Here are 15 crystals of space group P3m1 that contain sulfur with their density and lattice parameter a, calculated with SevenNet-l3i5 using SevenNet 0.13.0. Unlike the other columns, the mean atomic mass is simply worked out from the formula.

```json
[
  {"crystal": "Hg3TeSeS", "density (g/cm³)": 7.4, "a (Å)": 4.4744, "mean atomic mass (u)": 140.1},
  {"crystal": "ZnHgSeS", "density (g/cm³)": 6.2, "a (Å)": 4.1200, "mean atomic mass (u)": 94.3},
  {"crystal": "YAuSO", "density (g/cm³)": 5.9, "a (Å)": 4.9142, "mean atomic mass (u)": 83.5},
  {"crystal": "ZnCd2HgS4", "density (g/cm³)": 5.2, "a (Å)": 4.1193, "mean atomic mass (u)": 77.4},
  {"crystal": "Mn2Ni2Te2SeS", "density (g/cm³)": 6.4, "a (Å)": 3.9726, "mean atomic mass (u)": 74.2},
  {"crystal": "MgHgS2", "density (g/cm³)": 4.8, "a (Å)": 4.1549, "mean atomic mass (u)": 72.3},
  {"crystal": "Zn2Cd2SeS3", "density (g/cm³)": 4.6, "a (Å)": 4.0524, "mean atomic mass (u)": 66.3},
  {"crystal": "K2Sn2CS", "density (g/cm³)": 3.9, "a (Å)": 3.7354, "mean atomic mass (u)": 59.9},
  {"crystal": "MnCdS2", "density (g/cm³)": 4.0, "a (Å)": 4.1054, "mean atomic mass (u)": 57.9},
  {"crystal": "Zn6SeS5", "density (g/cm³)": 4.2, "a (Å)": 3.8869, "mean atomic mass (u)": 52.6},
  {"crystal": "MnZnS2", "density (g/cm³)": 3.6, "a (Å)": 3.9115, "mean atomic mass (u)": 46.1},
  {"crystal": "K2Ge2CS", "density (g/cm³)": 3.4, "a (Å)": 3.5103, "mean atomic mass (u)": 44.6},
  {"crystal": "ScCuS2", "density (g/cm³)": 3.9, "a (Å)": 3.7476, "mean atomic mass (u)": 43.2},
  {"crystal": "Mg4MnS5", "density (g/cm³)": 2.3, "a (Å)": 4.0277, "mean atomic mass (u)": 31.2},
  {"crystal": "CaBe2CS", "density (g/cm³)": 2.6, "a (Å)": 3.4379, "mean atomic mass (u)": 20.4}
]
```

Where the mean atomic mass is higher, the lattice parameter a tends to be larger too. Against this, K2Sn2CS has a higher mean atomic mass than Mg4MnS5 (59.9 u against 31.2 u), while its lattice parameter a is smaller: 3.7354 Å against 4.0277 Å. Taking the 3 crystals that contain carbon, the mean lattice parameter a is 3.5612 Å, against 4.1239 Å for the rest. YAuSO has the largest lattice parameter a in the table, at 4.9142 Å, and CaBe2CS the smallest, at 3.4379 Å. Keep in mind that some of these crystals exist only on paper, and the calculations say nothing about whether each one can be made.